Calculations with WC, performed in Quantum ESPRESSO, provide the electron affinity, band gap and ionisation energy of the 8 single layers that contain selenium tabulated below. Structural relaxation had been performed separately, with PBEsol, before the values reported here were computed.

```
crystal,electron affinity (eV),band gap (eV),ionisation energy (eV)
Pt3Te2Se4,4.2,1.096,5.317
Pt3SnSe8,4.5,0.979,5.525
MnBiSbSe4,4.5,0.324,4.866
ZrSeS,5.2,0.556,5.737
HfSeS,5.0,0.660,5.701
Pt3Se4S2,4.4,1.458,5.849
Ge2SeS,3.4,1.019,4.400
SnPbSeS,3.2,1.028,4.190
```

The ionisation energy and the electron affinity show a broad tendency to go together. Crystals with a higher ionisation energy mostly also have a larger electron affinity. The trend does not hold for all pairs. The ionisation energy of Pt3Se4S2 is higher than that of HfSeS (5.849 eV against 5.701 eV), but its electron affinity is smaller (4.4 eV against 5.0 eV). Among the entries, ZrSeS has the largest electron affinity, at 5.2 eV, and SnPbSeS has the smallest electron affinity, at 3.2 eV.